Listed below are lattice parameter a, band gap and longitudinal speed of sound of 8 crystals with the rock-salt structure. All values were calculated with r2SCAN+D3(BJ) using VASP.

| crystal | a (Å) | band gap (eV) | longitudinal speed of sound (km/s) |
|---|---|---|---|
| CdSe | 5.66 | 0.00 | 4.2 |
| CuTe | 5.42 | 0.00 | 3.9 |
| SrS | 6.02 | 2.87 | 5.3 |
| SrO | 5.15 | 3.74 | 6.0 |
| CaO | 4.79 | 4.18 | 8.3 |
| SrSe | 6.24 | 2.61 | 4.4 |
| MgO | 4.17 | 5.89 | 10.0 |
| SrTe | 6.67 | 2.10 | 3.7 |

- Longitudinal speed of sound ranges from 3.7 km/s for SrTe to 10.0 km/s for MgO.
- Crystals with a larger band gap mostly have a higher longitudinal speed of sound as well.
- SrTe and CdSe go against this tendency. The band gap of SrTe is 2.10 eV and that of CdSe is 0.00 eV, but the longitudinal speed of sound of SrTe, 3.7 km/s, is lower than that of CdSe, 4.2 km/s.
- The longitudinal speed of sound falls at every step of MgO 10.0 km/s, CaO 8.3 km/s, SrO 6.0 km/s, where a single element is replaced by the next one down its group.